**Selected selenium-doped crystals and their calculated change in volume per atom and distance to the site's neighbours**

The table below lists the change in volume per atom and distance to the site's neighbours of 10 selenium-doped crystals. All values were calculated with r2SCAN in GPAW 26.7.0.

<table>
<tr><th>crystal</th><th>crystal structure</th><th>defect</th><th>change in volume (%)</th><th>mean distance to neighbours (Å)</th></tr>
<tr><td>Al3AsP2</td><td>P3m1</td><td>Se-doped, cell of 24 atoms</td><td>−0.45</td><td>2.53</td></tr>
<tr><td>Al2In2AsP3</td><td>Pm</td><td>Se-doped, cell of 32 atoms</td><td>0.45</td><td>2.63</td></tr>
<tr><td>BaBrF</td><td>P4/nmm</td><td>Se-doped, cell of 24 atoms</td><td>0.57</td><td>3.41</td></tr>
<tr><td>Si</td><td>P6_3/mmc</td><td>Se-doped, cell of 36 atoms</td><td>0.71</td><td>2.53</td></tr>
<tr><td>GaAlAs2</td><td>Cm</td><td>Se-doped, cell of 32 atoms</td><td>0.85</td><td>2.56</td></tr>
<tr><td>Si3N4</td><td>P6_3/m</td><td>Se-doped, cell of 28 atoms</td><td>2.57</td><td>1.96</td></tr>
<tr><td>ZnO</td><td>zinc blende</td><td>Se-doped, cell of 32 atoms</td><td>4.14</td><td>2.34</td></tr>
<tr><td>NbWC2</td><td>P-6m2</td><td>Se-doped, cell of 32 atoms</td><td>4.41</td><td>2.51</td></tr>
<tr><td>AlN</td><td>zinc blende</td><td>Se-doped, cell of 32 atoms</td><td>5.16</td><td>2.33</td></tr>
<tr><td>Si3Bi2O9</td><td>P6_3/m</td><td>Se-doped, cell of 28 atoms</td><td>8.81</td><td>2.24</td></tr>
</table>

The distance to the site's neighbours ranges from 1.96 Å for Se-doped Si3N4 to 3.41 Å for Se-doped BaBrF. In general, the change in volume per atom tends to be smaller where the distance to the site's neighbours is larger. Se-doped BaBrF and Se-doped Al3AsP2 do not follow the tendency. The distance to the site's neighbours is 3.41 Å for Se-doped BaBrF and 2.53 Å for Se-doped Al3AsP2, so larger for Se-doped BaBrF, while the change in volume per atom of Se-doped BaBrF (0.57 %) is larger than that of Se-doped Al3AsP2 (−0.45 %).